## Minimum direct gaps for a set of crystals of space group P3m1

Using GPAW with rSCAN, minimum direct gaps were computed for 13 crystals of space group P3m1, and these values make up the table below. These values were computed on structures relaxed beforehand with LDA. Only the mean atomic mass was obtained without calculation, simply from the formula.

<table>
<tr><th>crystal</th><th>mean atomic mass (u)</th><th>minimum direct gap (eV)</th></tr>
<tr><td>Al2AsP</td><td>40.0</td><td>2.4</td></tr>
<tr><td>ScInN2</td><td>46.9</td><td>1.9</td></tr>
<tr><td>Mg3TeS2</td><td>44.1</td><td>1.9</td></tr>
<tr><td>TiGe3C4</td><td>39.2</td><td>1.7</td></tr>
<tr><td>InAlN2</td><td>42.5</td><td>1.5</td></tr>
<tr><td>LuInN2</td><td>79.5</td><td>1.4</td></tr>
<tr><td>TiSi3C4</td><td>22.5</td><td>1.3</td></tr>
<tr><td>YInN2</td><td>57.9</td><td>1.1</td></tr>
<tr><td>Zn2TeSe</td><td>84.3</td><td>1.1</td></tr>
<tr><td>Zn3TeS2</td><td>64.6</td><td>0.8</td></tr>
<tr><td>GaInN2</td><td>53.1</td><td>0.8</td></tr>
<tr><td>Cd2TeSe</td><td>107.8</td><td>0.7</td></tr>
<tr><td>Cd3TeS2</td><td>88.2</td><td>0.3</td></tr>
</table>

At the top of the range stands Al2AsP, with a minimum direct gap of 2.4 eV. At the bottom stands Cd3TeS2, with 0.3 eV. As a rule, though not without exceptions, a larger minimum direct gap goes with a lower mean atomic mass in this table. Against the tendency, ScInN2 combines a larger minimum direct gap than TiSi3C4 (1.9 eV against 1.3 eV) with a mean atomic mass that is higher (46.9 u against 22.5 u). LuInN2 and GaInN2 do not follow the tendency either. Here LuInN2 has the larger minimum direct gap, at 1.4 eV against 0.8 eV for GaInN2, while its mean atomic mass is higher, with 79.5 u against 53.1 u.